The table below lists the volume per atom and density of states near the Fermi level of 16 crystals of space group Pmmm, all calculated with r2SCAN in VASP.

| crystal | volume per atom (Å³) | DOS within 0.2 eV of the Fermi level (states/eV per atom) |
|---|---|---|
| Cr3AlB4 | 8.6 | 0.404 |
| Ta3VC4 | 10.7 | 0.382 |
| Hf2NbVC4 | 11.3 | 0.374 |
| ZnPbB4 | 11.7 | 0.243 |
| AlNiCuIr | 12.3 | 0.425 |
| MgHg3O4 | 13.6 | 0.195 |
| Ti2NbVSi4 | 14.4 | 0.521 |
| CoCuAgSn | 14.8 | 0.632 |
| AgPtW3Mo3 | 15.7 | 0.624 |
| ZrTi2NbSi4 | 15.7 | 0.522 |
| Hf2TiMoSi4 | 15.8 | 0.544 |
| Nb3Al5 | 16.2 | 0.490 |
| Zr3NbSi4 | 17.9 | 0.412 |
| CdHg2SnS4 | 21.6 | 0.172 |
| Cd4TeSeS2 | 23.1 | 0.085 |
| Mg3SnTe2Se2 | 25.3 | 0.044 |

The volume per atom does not follow the density of states near the Fermi level in any evident way here. The volume per atom is largest for Mg3SnTe2Se2 (25.3 Å³) and smallest for Cr3AlB4 (8.6 Å³). Although the density of states near the Fermi level is almost identical for Cr3AlB4 (0.404 states/eV per atom) and Zr3NbSi4 (0.412 states/eV per atom), the volume per atom is 8.6 Å³ for the former and 17.9 Å³ for the latter. The mean volume per atom is 20.6 Å³ among the 3 crystals that contain tin and 14.4 Å³ among those that do not.

Calculations of this kind leave open whether every crystal here can be made, and some of them exist only on paper.